### Crystals that contain copper and their density of states near the Fermi level and Fermi velocity

We report the density of states near the Fermi level and Fermi velocity of 8 crystals that contain copper. The values were obtained from optB88-vdW calculations in SIESTA. Before these calculations, the structures were relaxed with PBE, which is a different method. The mean atomic mass in the table is not a result of the calculations. It follows directly from the chemical formula.

```
crystal  structure  DOS within 0.2 eV of the Fermi level (states/eV per atom)  mean atomic mass (u)  mean Fermi velocity (×10⁵ m/s)
NiCu        P4/nmm                                                        1.1                 61.12                           2.572
Co2CuAg      P-6m2                                                        1.1                 72.32                           3.028
CoCu          R-3m                                                        1.0                 61.24                           3.388
CoCu        P4/nmm                                                        0.9                 61.24                           3.395
CuPt          R-3m                                                        0.4                129.31                           7.548
MnAl2Cu     P4/mmm                                                        0.4                 43.11                           4.531
Cu3Pt         P2/m                                                        0.4                 96.43                           6.570
AlCu        P4/nmm                                                        0.4                 45.26                           9.331
```

The Fermi velocity is highest for AlCu and lowest for NiCu. Crystals with a higher density of states near the Fermi level tend to have a lower Fermi velocity.